Crystals of space group Cm: formation energy, band gap and volume per atom

The table below lists 12 crystals of space group Cm with their formation energy, band gap and volume per atom, all of them calculated with rVV10 in the unnamed code.

```
crystal,formation energy (eV/atom),band gap (eV),volume per atom (Å³)
AsPN2F4,-1.331,3.476,14.4
Ge7SnS8,-0.456,1.267,22.7
Mo5Te2Se8,-0.503,0.770,22.5
Ge7SnTe8,-0.126,0.542,30.0
Sc4Te5Se,-1.096,0.406,29.4
Bi2Te2Se,-0.250,0.258,34.6
MoSnSe2S2,-0.422,0.000,23.7
AlGa2Au3Se3S3,-0.339,0.000,23.3
Sn2Te2SeS,-0.147,0.000,31.4
Al2AsI,-0.314,0.000,29.3
NbWTe4,-0.169,0.000,27.2
Al4Ga2As3I3,-0.287,0.000,29.3
```

There is a tendency here: where the volume per atom is larger, the formation energy is usually higher too. An exception is Sc4Te5Se: its volume per atom is larger than that of AlGa2Au3Se3S3 (29.4 Å³ against 23.3 Å³), yet its formation energy is lower (-1.096 eV/atom against -0.339 eV/atom). The mean volume per atom is 29.2 Å³ for the 6 crystals that contain tellurium and 23.8 Å³ for all the rest.